**Calculated volume per atom and Young's modulus of crystals that contain bromine**

Calculated values (SevenNet-l3i5, SevenNet) of the volume per atom and Young's modulus for 15 crystals that contain bromine follow.

| crystal | structure | volume per atom (Å³) | Young's modulus (GPa) |
|---|---|---|---|
| V2PtP2Br2 | C2/m | 19.586 | 87.8 |
| Mg2SnPBr3 | P4/mmm | 25.659 | 63.4 |
| Ta2Br | C2/m | 19.594 | 58.1 |
| HfTiBr6 | Fm-3m | 36.253 | 44.7 |
| Na6BrCl5 | Cmmm | 23.806 | 33.0 |
| LiCuBr2 | P4/mmm | 19.912 | 30.8 |
| Cs2AgPBr6 | P4/mmm | 33.091 | 30.5 |
| Na2BrCl | P4/mmm | 25.352 | 29.4 |
| RbK2Ti3P3Br6 | P-62m | 29.762 | 27.9 |
| CuBr | wurtzite | 23.111 | 27.3 |
| CsKSn2Br6 | P4/mmm | 40.337 | 19.9 |
| KPbBr3 | cubic perovskite | 42.513 | 18.8 |
| Cs3KBr4 | Im-3m | 40.517 | 16.5 |
| RbKBr2 | P4/mmm | 35.077 | 16.3 |
| Cs2Rb3KBr6 | Cmmm | 38.433 | 15.8 |

Volume per atom and Young's modulus tend to move in opposite directions in this table. The tendency fails for HfTiBr6 and CuBr. Although HfTiBr6 has the larger volume per atom (36.253 Å³ against 23.111 Å³), its Young's modulus is higher (44.7 GPa against 27.3 GPa).

Mg2SnPBr3 and LiCuBr2 also break the trend. Mg2SnPBr3 has the larger volume per atom, 25.659 Å³ against 19.912 Å³, yet its Young's modulus is higher than that of LiCuBr2, 63.4 GPa against 30.8 GPa. Mg2SnPBr3 (volume per atom 25.659 Å³) and Na2BrCl (volume per atom 25.352 Å³) are close in volume per atom but differ clearly in Young's modulus, 63.4 GPa against 29.4 GPa. For the 6 crystals that contain potassium, the mean Young's modulus is 19.2 GPa, against 45.0 GPa for the others. Young's modulus ranges from 15.8 GPa for Cs2Rb3KBr6 to 87.8 GPa for V2PtP2Br2.